Crystals that contain oxygen, computed formation energy and band gap

For 15 crystals that contain oxygen, the formation energy and band gap were calculated with PBEsol using GPAW. The results are collected in the following table. The mean atomic mass listed in the table is not a calculated result. It follows directly from the chemical formula. The band gaps from PBEsol should be read with the usual reservation that they are typically smaller than those measured.

```
crystal     structure  mean atomic mass (u)  formation energy (eV/atom)  band gap (eV)
Sc2O3             R3m                  27.6                      −3.501            2.9
MgNiO2           R-3m                  28.7                      −1.665            1.0
Sc2CrN2O2       P-6m2                  28.8                      −1.936            0.0
Na3InCo2O6       C2/m                  33.1                      −1.404            0.9
LaScAl2O6       Fm-3m                  33.4                      −3.121            1.8
ZrTiO4           P2_1                  33.8                      −3.293            2.6
NiAs2O4      P4_2/mbc                  38.9                      −1.037            0.6
HfTiGe2O8        Pmm2                  41.6                      −2.327            2.2
MnCdO3         I4/mcm                  43.1                      −1.371            0.3
Zr2HfTiO8        Pmm2                  44.7                      −3.359            2.3
ZnCd2CuO4        Amm2                  52.2                      −0.921            0.0
La3ScO6          P3m1                  55.8                      −3.393            3.4
Ba3Ti2PbO9       Cmmm                  57.3                      −2.695            1.5
Ba2RuSnO6       Fm-3m                  59.0                      −2.011            0.0
SnPbO3           Amm2                  74.8                      −1.458            1.2
```

Averaged over the 4 crystals that contain titanium, the band gap is 2.1 eV. For the others the average is 1.1 eV. Crystals with a larger band gap tend to have a lower formation energy. Na3InCo2O6 and Ba2RuSnO6 run against this tendency. Na3InCo2O6 has the larger band gap of the two (0.9 eV against 0.0 eV), yet its formation energy is higher (−1.404 eV/atom against −2.011 eV/atom). Another exception concerns NiAs2O4 and Sc2CrN2O2. Of the two, NiAs2O4 has the larger band gap, 0.6 eV as opposed to 0.0 eV. Its formation energy, however, is higher than that of Sc2CrN2O2, at −1.037 eV/atom against −1.936 eV/atom.